We calculated the band gaps of 16 crystals of space group R3m that contain oxygen using RPBE as implemented in SIESTA, and the results are collected in the following table. All calculations were carried out on structures that had been relaxed beforehand using PBEsol. The mean atomic mass is not a calculated result but follows directly from the chemical formula.

| crystal | mean atomic mass (u) | band gap (eV) |
|---|---|---|
| Ba3Mn2IrO9 | 57 | 0.000 |
| GaInCdO4 | 52 | 0.868 |
| MgGaInO4 | 39 | 2.291 |
| Mg3AlGaO6 | 24 | 3.173 |
| MnSbO3 | 45 | 0.000 |
| Zn3AlInO6 | 39 | 1.688 |
| KNbO3 | 36 | 2.104 |
| Mg3AlInO6 | 28 | 2.860 |
| BaSrTi2O6 | 42 | 2.088 |
| AlInCd3O6 | 52 | 0.161 |
| GaInCuO4 | 45 | 0.000 |
| MgScGaO4 | 29 | 3.435 |
| AlInCu3O6 | 39 | 0.000 |
| InGaZnO4 | 45 | 1.514 |
| Mg3ScAlO6 | 22 | 2.875 |
| Zn3GaInO6 | 43 | 1.379 |

For the 5 crystals that contain magnesium, the mean band gap amounts to 2.927 eV, whereas the other crystals have a mean of 0.891 eV. A lower mean atomic mass is mostly found in crystals whose band gap is larger. Not all pairs follow the trend. For InGaZnO4, the band gap is larger than for AlInCu3O6 (1.514 eV against 0.000 eV), while the mean atomic mass of InGaZnO4 (45 u) is higher than that of AlInCu3O6 (39 u).

Compared with measured values, the band gaps from RPBE are usually smaller.